Calculations with LDA in GPAW 26.7.0 with local orbitals supplied the band gaps shown below for 10 crystals that contain beryllium. The crystal structures had previously been relaxed with r2SCAN+D3(BJ). The mean atomic mass requires no calculation beyond the formula itself.

| crystal | mean atomic mass (u) | band gap (eV) |
|---|---|---|
| BeTe (P-3m1) | 68.3 | 2.5 |
| Be2IBr3 (Cm) | 64.1 | 4.7 |
| Be4IBr6Cl (Pm) | 56.5 | 4.7 |
| BeBr2 (Ibam) | 56.3 | 4.9 |
| Be2Br3Cl (Cm) | 48.9 | 5.2 |
| BeSe (P-3m1) | 44.0 | 4.0 |
| BeBrCl (Ima2) | 41.5 | 5.5 |
| Be2BrCl3 (Cm) | 34.0 | 5.7 |
| BeCl2 (Ibam) | 26.6 | 6.2 |
| BeS (P-3m1) | 20.5 | 4.9 |

The band gap ranges from 2.5 eV for BeTe to 6.2 eV for BeCl2. On the whole, the mean atomic mass is lower where the band gap is larger. Compared with BeS, BeBrCl has the larger band gap (5.5 eV against 4.9 eV) and yet the higher mean atomic mass (41.5 u against 20.5 u). The 5 crystals that contain chlorine have a mean band gap of 5.5 eV, against 4.2 eV for the others.